### Crystals of space group Pmn2_1: density, formation energy and density of states near the Fermi level

We calculated the density, formation energy and density of states near the Fermi level of 13 crystals of space group Pmn2_1. The method was r2SCAN, and the program was VASP 6.6.1. The column for mean atomic mass needs no calculation. The formula of each crystal determines it.

| crystal | mean atomic mass (u) | density (g/cm³) | formation energy (eV/atom) | DOS within 0.2 eV of the Fermi level (states/eV per atom) |
|---|---|---|---|---|
| NbNF | 41.97 | 5.46 | −1.8990 | 0.30 |
| TiMoSi2 | 50.00 | 5.76 | −0.5248 | 0.44 |
| ZrNiSi2 | 51.52 | 6.01 | −0.6438 | 0.27 |
| GaBSbN | 54.08 | 6.05 | 0.0115 | 0.07 |
| TiWSi2 | 71.97 | 8.28 | −0.3799 | 0.41 |
| HfNiSi2 | 73.34 | 8.77 | −0.5679 | 0.26 |
| InPd2P | 89.66 | 8.83 | −0.4748 | 0.26 |
| InPd2As | 100.65 | 9.36 | −0.4722 | 0.28 |
| InPd2Sb | 112.36 | 9.54 | −0.5052 | 0.26 |
| CuAg2Sn | 99.50 | 9.55 | 0.0802 | 0.26 |
| HfTiN | 80.12 | 9.63 | −1.4129 | 0.43 |
| HfNiGe2 | 95.61 | 9.92 | −0.3555 | 0.38 |
| CuAg2Pb | 121.62 | 10.81 | 0.1581 | 0.27 |

Sorting by mean atomic mass roughly sorts the crystals by density as well. Where the mean atomic mass is higher, the density is usually higher. InPd2As and HfTiN run against this trend. InPd2As has the higher mean atomic mass (100.65 u against 80.12 u). Yet its density is lower, at 9.36 g/cm³ against 9.63 g/cm³. To obtain the density, the mean atomic mass in u is divided by the volume per atom in Å³. Multiplying the result by 1.6605 gives the density in g/cm³. Of the crystals listed, 3 contain nitrogen. These have a mean density of 7.05 g/cm³, compared with 8.68 g/cm³ for the remainder. The density grows steadily along InPd2P 8.83 g/cm³, InPd2As 9.36 g/cm³, InPd2Sb 9.54 g/cm³. Only one element changes, moving down a single group. Of all crystals listed, CuAg2Pb has the highest density (10.81 g/cm³). NbNF has the lowest density (5.46 g/cm³).